Computed effective hole mass and lattice parameter c of crystals with the wurtzite structure

For 14 crystals with the wurtzite structure, effective hole mass and lattice parameter c were calculated with r2SCAN in GPAW 26.7.0 and are tabulated below.

| crystal | hole mass (mₑ) | c (Å) |
|---|---|---|
| MgTe | 0.512 | 7.455 |
| MgO | 1.089 | 5.037 |
| ZnO | 0.573 | 5.209 |
| BeSe | 0.456 | 6.013 |
| SiGe | 0.181 | 6.468 |
| GaP | 0.275 | 6.366 |
| MgSe | 0.630 | 6.815 |
| BN | 0.663 | 4.206 |
| BeO | 1.043 | 4.399 |
| InP | 0.207 | 6.836 |
| AlSb | 0.246 | 7.170 |
| BeS | 0.585 | 5.675 |
| ZnTe | 0.284 | 7.082 |
| GaSb | 0.076 | 7.116 |

Lattice parameter c and effective hole mass tend to move in opposite directions across the table. MgTe and SiGe run against this trend. The lattice parameter c of MgTe is larger (7.455 Å against 6.468 Å), but its effective hole mass is larger (0.512 mₑ against 0.181 mₑ).